# Lattice parameters a of crystals of the CsCl type

Here are 15 crystals of the CsCl type. The columns show lattice parameters a. These are calculated values. The method is PBE+D4, and the program is the unnamed code. The mean atomic mass is known from the formula alone. The calculations do not produce it.

| crystal | a (Å) | mean atomic mass (u) |
|---|---|---|
| LiH | 2.49 | 4 |
| LiCl | 3.25 | 21 |
| FeAl | 2.84 | 41 |
| AlNi | 2.86 | 43 |
| CoAl | 2.82 | 43 |
| TiCo | 2.96 | 53 |
| RuAl | 2.98 | 64 |
| RhAl | 2.97 | 65 |
| TiRu | 3.06 | 74 |
| IrAl | 2.98 | 110 |
| PdIn | 3.27 | 111 |
| TlCl | 3.95 | 120 |
| TlBr | 4.13 | 142 |
| TlI | 4.25 | 166 |
| PbTe | 4.01 | 167 |

- The top value of the lattice parameter a belongs to TlI: 4.25 Å. The bottom value belongs to LiH: 2.49 Å.
- A larger lattice parameter a mostly goes with a higher mean atomic mass. The link is not strict.
- Not every pair fits. LiCl has the larger lattice parameter a, 3.25 Å compared with 2.96 Å for TiCo. Its mean atomic mass, 21 u, is lower than the 53 u of TiCo.
- Averages help here. The 3 crystals that contain thallium reach a mean lattice parameter a of 4.11 Å. The rest give a mean of 3.04 Å.
- Consider CoAl 2.82 Å, RhAl 2.97 Å, IrAl 2.98 Å. One element is replaced by the next in its group. The lattice parameter a goes up each time.